Values of density, volume per atom and density of states near the Fermi level were computed with PBE in Quantum ESPRESSO for 19 crystals of space group P-6m2 that contain carbon. They are listed below. Unlike the other columns, the mean atomic mass is not calculated but taken from the formula.

\begin{tabular}{lrrrr}
\hline
crystal & mean atomic mass (u) & density (g/cm³) & volume per atom (Å³) & DOS within 0.2 eV of the Fermi level (states/eV per atom) \\
\hline
CuBC & 28.79 & 5.6 & 8.53 & 0.13 \\
ZrTiC2 & 40.78 & 5.9 & 11.51 & 0.13 \\
Nb2WCN2 & 68.28 & 10.4 & 10.90 & 0.27 \\
NbW2CN2 & 83.44 & 13.1 & 10.57 & 0.31 \\
TiVC2 & 30.71 & 4.5 & 11.30 & 0.37 \\
Mo2SiC & 58.00 & 7.7 & 12.57 & 0.40 \\
TiMoC2 & 41.96 & 5.8 & 11.98 & 0.41 \\
Nb3CN2 & 53.12 & 7.9 & 11.12 & 0.42 \\
TaNb2CN2 & 67.80 & 10.1 & 11.13 & 0.42 \\
Nb2VCN2 & 46.13 & 7.4 & 10.40 & 0.43 \\
Mo2GeC & 69.14 & 8.8 & 13.05 & 0.44 \\
Hf4AlCdC2 & 109.67 & 10.6 & 17.26 & 0.45 \\
TaVC2 & 63.98 & 10.5 & 10.12 & 0.47 \\
Ti4AlCdC2 & 44.36 & 5.1 & 14.55 & 0.53 \\
Zr4AlCdC2 & 66.04 & 6.1 & 17.94 & 0.58 \\
Ca3NbAs2C & 53.57 & 3.9 & 23.04 & 0.60 \\
TiNb2CN2 & 45.62 & 7.0 & 10.79 & 0.70 \\
TaNb4C5 & 61.26 & 8.8 & 11.62 & 0.82 \\
CoBC & 27.25 & 5.8 & 7.75 & 1.04 \\
\hline
\end{tabular}

A higher mean atomic mass usually goes together with a higher density in this table. One exception is Ca3NbAs2C. Its mean atomic mass is higher than that of ZrTiC2 (53.57 u against 40.78 u), but its density, 3.9 g/cm³, is lower than that of ZrTiC2, 5.9 g/cm³. The lower density of Ca3NbAs2C compared with ZrTiC2 follows from the room its atoms occupy, 23.04 Å³ per atom against 11.51 Å³. This outweighs their higher mean mass. The density increases steadily along Ti4AlCdC2 5.1 g/cm³, Zr4AlCdC2 6.1 g/cm³, Hf4AlCdC2 10.6 g/cm³, in which a single element is replaced by the heavier members of its group. For Nb3CN2 and Ca3NbAs2C, the mean atomic mass is nearly the same (53.12 u, 53.57 u), whereas the density is 7.9 g/cm³ for Nb3CN2 and 3.9 g/cm³ for Ca3NbAs2C. Separating the 5 crystals that contain titanium from the others gives mean densities of 5.7 g/cm³ and 8.3 g/cm³, respectively.